**A survey of maximum gap near the Fermi level and substitution energy in silicon-doped crystals**

For 14 silicon-doped crystals, we collect here the maximum gap near the Fermi level and substitution energy as calculated with r2SCAN using VASP.

| crystal | crystal structure | defect | max. gap near the Fermi level (eV) | substitution energy (eV) |
|---|---|---|---|---|
| La2MgGeO6 | R-3 | Si-doped, cell of 40 atoms | 4.8 | −3.100 |
| KNa2AsO4 | I-42m | Si-doped, cell of 32 atoms | 4.0 | −1.888 |
| GaAlN2 | Cm | Si-doped, cell of 36 atoms | 3.5 | 0.978 |
| GeS2 | I-42d | Si-doped, cell of 48 atoms | 3.0 | −1.046 |
| ZnGeO3 | Pnma | Si-doped, cell of 40 atoms | 2.9 | −2.752 |
| BaIn2O4 | P2_1/m | Si-doped, cell of 28 atoms | 2.4 | −0.130 |
| NbGa2SbO8 | Cm | Si-doped, cell of 48 atoms | 2.3 | −0.582 |
| AlAs | zinc blende | Si-doped, cell of 32 atoms | 1.6 | 2.354 |
| GaAlAs2 | P3m1 | Si-doped, cell of 36 atoms | 1.1 | 2.160 |
| Sc3AlN4 | I4/mmm | Si-doped, cell of 32 atoms | 1.0 | 1.988 |
| GaInN2 | Cm | Si-doped, cell of 36 atoms | 0.8 | −0.444 |
| Ga5InN6 | P3m1 | Si-doped, cell of 36 atoms | 0.7 | −0.004 |
| Cu2ZnSnS4 | I-4 | Si-doped, cell of 32 atoms | 0.4 | 2.763 |
| Ga5BP6 | P3m1 | Si-doped, cell of 36 atoms | 0.4 | 1.887 |

The maximum gap near the Fermi level and the substitution energy tend to run counter to each other, with a larger maximum gap near the Fermi level generally accompanied by a lower substitution energy. Still, there are departures from the trend, such as Si-doped GaAlN2 and Si-doped NbGa2SbO8. Here Si-doped GaAlN2 has the larger maximum gap near the Fermi level, at 3.5 eV against 2.3 eV, while its substitution energy is higher, at 0.978 eV against −0.582 eV. Taken as a group, the 3 crystals that contain germanium show a mean maximum gap near the Fermi level of 3.6 eV. For the remaining crystals the mean is 1.7 eV.